# Table: electron affinity, ionisation energy and band gap of single layers

Calculations with HSE06@PBE in GPAW gave the electron affinity, ionisation energy and band gap listed here. The table holds 13 single layers. These calculations start from structures relaxed with LDA.

| crystal | electron affinity (eV) | ionisation energy (eV) | band gap (eV) |
|---|---|---|---|
| MgBr2 | 1.846 | 8.0 | 6.2 |
| Mg4IBr7 | 1.861 | 7.4 | 5.6 |
| Mg4I3Br5 | 1.904 | 6.9 | 5.0 |
| Mg4I5Br3 | 2.191 | 6.9 | 4.7 |
| MgI2 | 2.240 | 6.8 | 4.6 |
| GeS | 2.896 | 4.7 | 1.8 |
| ZnCd3Br8 | 3.100 | 7.8 | 4.7 |
| ZnCd3I8 | 3.443 | 6.6 | 3.2 |
| ZrHfBr2N2 | 3.758 | 6.8 | 3.0 |
| ZrHfN2Cl2 | 3.872 | 7.3 | 3.4 |
| Sb4Te3S3 | 4.108 | 5.2 | 1.1 |
| PtSnS4 | 4.541 | 6.6 | 2.1 |
| HfS2 | 4.751 | 6.8 | 2.0 |

The electron affinity ranges from 1.846 eV for MgBr2 to 4.751 eV for HfS2. Compare electron affinity and band gap. In most cases, the crystal with the larger electron affinity has the smaller band gap. ZrHfN2Cl2 and GeS are one exception. The electron affinity of ZrHfN2Cl2 is larger (3.872 eV against 2.896 eV). But its band gap is larger (3.4 eV against 1.8 eV).